# Volume per atom and density across crystals of space group P-4m2

For 9 crystals of space group P-4m2 I calculated the volume per atom and density with optPBE-vdW, using VASP 6.6.1. The results are in the table below. I took the mean atomic mass straight from the formula, not from the calculations.

```
crystal      volume per atom (Å³)  mean atomic mass (u)  density (g/cm³)
B2AsN                       9.814                    28              4.7
Ge3C                       17.733                    57              5.4
CuInS2                     22.198                    61              4.5
InCuSe2                    25.892                    84              5.4
Ge3Sn                      27.201                    84              5.1
Ga3AgAs2Te2                27.947                    90              5.4
Sc3AgAs2Te2                29.279                    81              4.6
In3AgAs2Te2                32.695                   107              5.4
AgBi3As2Te2                38.050                   142              6.2
```

Volume per atom ranges from 9.814 Å³ for B2AsN up to 38.050 Å³ for AgBi3As2Te2. Sorting by volume per atom puts the crystals roughly, but not exactly, in order of rising mean atomic mass. One case against the trend: for Sc3AgAs2Te2 the volume per atom is 29.279 Å³ and the mean atomic mass is 81 u, for InCuSe2 the volume per atom is 25.892 Å³ and the mean atomic mass is 84 u. The larger volume per atom here comes with the lower mean atomic mass. Of the entries, 4 contain tellurium. Their mean volume per atom is 31.993 Å³, while the other crystals come to 20.568 Å³.